## Computed change in volume per atom and distance to the site's neighbours for point defects in crystals that contain aluminium

The following table summarizes the change in volume per atom and distance to the site's neighbours calculated for 7 point defects in crystals that contain aluminium, where every calculation used SCAN in GPAW 26.7.0.

| crystal | crystal structure | defect | change in volume (%) | mean distance to neighbours (Å) |
|---|---|---|---|---|
| AlCo | CsCl type | 25% Ru | 4.948 | 2.480 |
| AlRu | CsCl type | 12.5% As | 2.401 | 2.696 |
| ScAl3 | P4/mmm | 16.7% Ge, −1.5% biaxial strain in the (001) plane | 1.430 | 2.887 |
| AlIr | CsCl type | 12.5% Pb | 5.484 | 2.690 |
| ZnAl2 | P-3m1 | 25% Ga, −3% biaxial strain in the (0001) plane | 0.858 | 2.802 |
| Al2SbAs | P-4m2 | 25% Hg | 2.612 | 2.724 |
| AlInPt | I-4m2 | 25% Ag, +3.6% biaxial strain in the (001) plane | 1.190 | 2.781 |

Across the table, the change in volume per atom generally runs opposite to the distance to the site's neighbours: where the distance to the site's neighbours is larger, the change in volume per atom is usually smaller. For ScAl3 with 16.7% Ge and ZnAl2 with 25% Ga the tendency does not hold. With 2.887 Å, the distance to the site's neighbours of ScAl3 with 16.7% Ge is larger than the 2.802 Å of ZnAl2 with 25% Ga, yet its change in volume per atom, 1.430 %, is larger than 0.858 %. AlRu with 12.5% As and AlIr with 12.5% Pb are almost equal in distance to the site's neighbours, at 2.696 Å and 2.690 Å, but their changes in volume per atom of 2.401 % and 5.484 % are clearly distinct.